The table that follows gathers 13 crystals of space group Pm that contain antimony together with their volume per atom and formation energy. The values are not measured but calculated, with PBEsol as implemented in VASP 6.6.1.

| crystal | volume per atom (Å³) | formation energy (eV/atom) |
|---|---|---|
| LiNbAlSbO6 | 11.9 | -2.376 |
| Al10Sb3As2P5 | 23.4 | -0.352 |
| Cd3Pd3Sb2 | 19.2 | -0.257 |
| AlGa7Sb4As4 | 25.6 | -0.196 |
| In4Au4Sn3Sb | 24.2 | -0.182 |
| Al3GaSb3As | 27.5 | -0.155 |
| Al6Sb5P | 27.7 | -0.153 |
| In8Sb3As2P3 | 29.4 | -0.114 |
| Ga3In5Sb4P4 | 27.6 | -0.114 |
| AlGa2In5Sb5P3 | 28.8 | -0.101 |
| Ge2BiSb3Te8 | 29.4 | -0.009 |
| Hg2BiSbAs2 | 26.8 | 0.077 |
| Si2Ge3SnSb8 | 29.2 | 0.250 |

A higher formation energy goes, in most cases, with a larger volume per atom. A counterexample: Hg2BiSbAs2 (formation energy 0.077 eV/atom, volume per atom 26.8 Å³) and In8Sb3As2P3 (formation energy -0.114 eV/atom, volume per atom 29.4 Å³). The formation energy of Hg2BiSbAs2 is higher, yet its volume per atom is smaller.